### Data memo: Drude plasma energy, basal-plane phonon-limited resistivity at 300 K and electron mean free path at 300 K of crystals that contain magnesium

Scope: 15 crystals that contain magnesium. Quantities: Drude plasma energy, basal-plane phonon-limited resistivity at 300 K and electron mean free path at 300 K. Method: r2SCAN, run in the unnamed plane-wave code.

| crystal | Drude plasma energy (eV) | basal-plane phonon-limited resistivity at 300 K (μΩ cm) | electron mean free path at 300 K (nm) |
|---|---|---|---|
| MgZr3 (I4/mmm) | 2.3 | 67.72 | 4.5 |
| Y3Mg2Zn (P-3m1) | 3.6 | 51.07 | 2.9 |
| Y3Mg2In (P-3m1) | 2.8 | 44.54 | 5.0 |
| MgZr2Ti (P4/mmm) | 3.5 | 41.39 | 3.9 |
| Y3Mg2Al (P-3m1) | 3.2 | 40.13 | 4.6 |
| BaMgGa (P4/nmm) | 3.3 | 35.42 | 4.6 |
| BaMgGa3 (I-4m2) | 4.1 | 28.68 | 6.7 |
| BaMgIn3 (I-4m2) | 4.0 | 23.75 | 9.4 |
| Mg2InN (R-3m) | 5.1 | 21.35 | 6.3 |
| BaMgAl3 (I-4m2) | 3.8 | 18.86 | 10.5 |
| SrMg2AlIn (I4mm) | 4.8 | 18.21 | 9.5 |
| SrMg2InGe (I4mm) | 4.1 | 12.89 | 15.7 |
| SrMg2InSn (I4mm) | 4.0 | 11.74 | 19.1 |
| MgTaPt2 (P4/mmm) | 5.8 | 11.21 | 17.0 |
| MgB2 (P6/mmm) | 7.1 | 6.65 | 18.4 |

The Drude plasma energy and the basal-plane phonon-limited resistivity at 300 K tend to move in opposite directions. Where the Drude plasma energy is higher, the basal-plane phonon-limited resistivity at 300 K is mostly lower. Compare Mg2InN and SrMg2InSn. The Drude plasma energy is 5.1 eV for Mg2InN and 4.0 eV for SrMg2InSn, and the basal-plane phonon-limited resistivity at 300 K is 21.35 μΩ cm for Mg2InN and 11.74 μΩ cm for SrMg2InSn. The crystal with the higher Drude plasma energy thus has the higher basal-plane phonon-limited resistivity at 300 K, against the tendency. Averaged over the 3 crystals that contain yttrium, the Drude plasma energy is 3.2 eV. Over the remaining crystals it is 4.3 eV.